**Values of band gaps in crystals that contain oxygen**

For 13 crystals that contain oxygen, the band gaps were calculated with LDA in SIESTA 5.4.2 and are given below. Geometries were taken from a prior relaxation with PBE. Unlike the other columns, the mean atomic mass does not come from the calculations but from the formula. Some of the crystals exist only on paper. The calculations do not settle which can be made.

| crystal | mean atomic mass (u) | band gap (eV) |
|---|---|---|
| Sc2P3H3O9 (P6_3/m) | 19.4 | 4.461 |
| KCaCO3F (P-6m2) | 22.6 | 4.141 |
| LiNbO3 (R-3c) | 29.6 | 2.335 |
| TaNbO5 (P2_1/m) | 50.6 | 2.009 |
| Zr2TiO6 (P-3m1) | 36.3 | 1.822 |
| KScZr2O6 (P4/mmm) | 36.2 | 1.591 |
| Cr2PbAs2H2O10 (C2/m) | 36.6 | 0.411 |
| WSnO5 (Pm) | 54.6 | 0.322 |
| MgGeO2 (Amm2) | 32.2 | 0.000 |
| Y2MnCrO6 (P-6m2) | 38.1 | 0.000 |
| Nb2CO (P-6m2) | 53.5 | 0.000 |
| CdCuSn2O4 (Imm2) | 59.7 | 0.000 |
| Sr2NbSnO6 (Fm-3m) | 48.3 | 0.000 |

The mean band gap is 0.107 eV for the 3 crystals that contain tin and 1.677 eV for all others. Crystals with a higher mean atomic mass tend to have a smaller band gap. TaNbO5 has a higher mean atomic mass than MgGeO2, 50.6 u against 32.2 u, but a larger band gap, 2.009 eV against 0.000 eV. This runs against the trend.